Below are the substitution energy and density of states near the Fermi level of 10 bromine-doped crystals that contain sulfur. All values come from calculations with PBE+D3(BJ) in GPAW.

| crystal | crystal structure | defect | substitution energy (eV) | DOS within 0.4 eV of the Fermi level (states/eV per atom) |
|---|---|---|---|---|
| Zr2Pt3Se8S2 | P-3m1 | Br-doped, cell of 45 atoms | 0.12 | 0.21 |
| TaWS4 | P-6m2 | Br-doped, cell of 24 atoms | -0.09 | 0.25 |
| NbSn3Se2S6 | P-3m1 | Br-doped, cell of 36 atoms | -0.47 | 0.29 |
| PdPtTe2S2 | Pm | Br-doped, cell of 24 atoms | 0.19 | 0.35 |
| NbMoSe3S | P3m1 | Br-doped, cell of 24 atoms | 0.24 | 0.39 |
| VWTe2S2 | P-6m2 | Br-doped, cell of 24 atoms | -0.97 | 0.39 |
| Sc2CuSeS3 | P-6m2 | Br-doped, cell of 28 atoms | 0.41 | 0.42 |
| TiMoSe2S2 | P-6m2 | Br-doped, cell of 24 atoms | -0.32 | 0.42 |
| TaMoTe2S2 | P-6m2 | Br-doped, cell of 24 atoms | -1.08 | 0.44 |
| ReSnS4 | P-6m2 | Br-doped, cell of 24 atoms | 1.27 | 0.47 |

Among these crystals, Br-doped ReSnS4 has the highest substitution energy, at 1.27 eV, while Br-doped TaMoTe2S2 has the lowest, at -1.08 eV. Across this set, the substitution energy does not follow the density of states near the Fermi level in any clear way.

For the defects, which are neutral, the energies assume that atoms are exchanged with the pure elements.